Ionisation energy, band gap and electron affinity of films that contain antimony

I calculated the ionisation energy, band gap and electron affinity of 10 films that contain antimony with PW91. The program used was GPAW. The results are collected in the table. The structures used here come from an earlier relaxation with PBEsol.

| crystal | crystal structure | film | ionisation energy (eV) | band gap (eV) | electron affinity (eV) |
|---|---|---|---|---|---|
| K3Sb(110) | Fm-3m | 11.9 Å | 2.661 | 0.4 | 2.254 |
| GaSb(10-10) | wurtzite | 14.9 Å | 4.465 | 0.4 | 4.034 |
| InSb(10-10) | wurtzite | 15.9 Å | 4.384 | 0.4 | 3.935 |
| GaInSb2(11-20) | R3m | 8.9 Å | 4.612 | 0.7 | 3.956 |
| In6Sb2AsP3(010) | Cm | 13.0 Å | 4.710 | 0.7 | 4.001 |
| InAlSb2(11-20) | R3m | 9.0 Å | 4.786 | 0.8 | 3.996 |
| Al3GaSb3P(010) | Cm | 8.5 Å | 4.837 | 0.8 | 4.010 |
| GaInSbP(11-20) | R3m | 8.4 Å | 4.709 | 0.9 | 3.802 |
| AlGaInSb3(11-20) | P3m1 | 4.4 Å | 4.963 | 1.2 | 3.803 |
| Al2SbP(11-20) | R3m | 4.1 Å | 5.397 | 1.9 | 3.517 |

A mean band gap of 1.2 eV is found for the 4 crystals that contain aluminium. The remaining crystals give a mean of 0.6 eV. In most cases, a higher ionisation energy goes with a larger band gap. Comparing InAlSb2(11-20) and GaInSbP(11-20) shows an exception. The ionisation energy is higher for InAlSb2(11-20) (4.786 eV) than for GaInSbP(11-20) (4.709 eV). The band gap, however, is smaller for InAlSb2(11-20) (0.8 eV) than for GaInSbP(11-20) (0.9 eV).